### Elastic constant C12 and minimum optical phonon frequency of crystals that contain scandium from calculation

The table below lists the elastic constant C12 and minimum optical phonon frequency of 7 crystals that contain scandium, all of which were calculated with PBEsol in the unnamed plane-wave code.

| crystal | structure | C12 (GPa) | min. optical phonon at Γ (cm⁻¹) |
|---|---|---|---|
| LuScO3 | R-3c | 191.86 | −249.89 |
| Y2Sc5AlN8 | P4/mmm | 95.90 | −223.06 |
| Sc2Al2As3N | I4/mmm | 52.39 | −124.88 |
| ScCdGe | P6_3mc | 84.20 | 15.16 |
| Sc2AgAuO4 | P-6m2 | 72.41 | 43.19 |
| LaScPb | I4/mmm | 48.80 | 51.49 |
| Mg2Sc6C | Fm-3m | 56.87 | 55.70 |

- The minimum optical phonon frequency of Mg2Sc6C, 55.70 cm⁻¹, is the highest in the set, whereas that of LuScO3, −249.89 cm⁻¹, is the lowest.
- As a rule, though not without exceptions, the crystals with a higher elastic constant C12 are those with a lower minimum optical phonon frequency.
- Not all crystals follow the trend, as Sc2AgAuO4 and Sc2Al2As3N show. The elastic constant C12 is higher for Sc2AgAuO4 (72.41 GPa versus 52.39 GPa), but the minimum optical phonon frequency of Sc2AgAuO4, 43.19 cm⁻¹, is higher than that of Sc2Al2As3N, −124.88 cm⁻¹.

Negative numbers in the following table of phonon frequencies represent imaginary frequencies. Their presence means that the structure is not stable in the form considered here.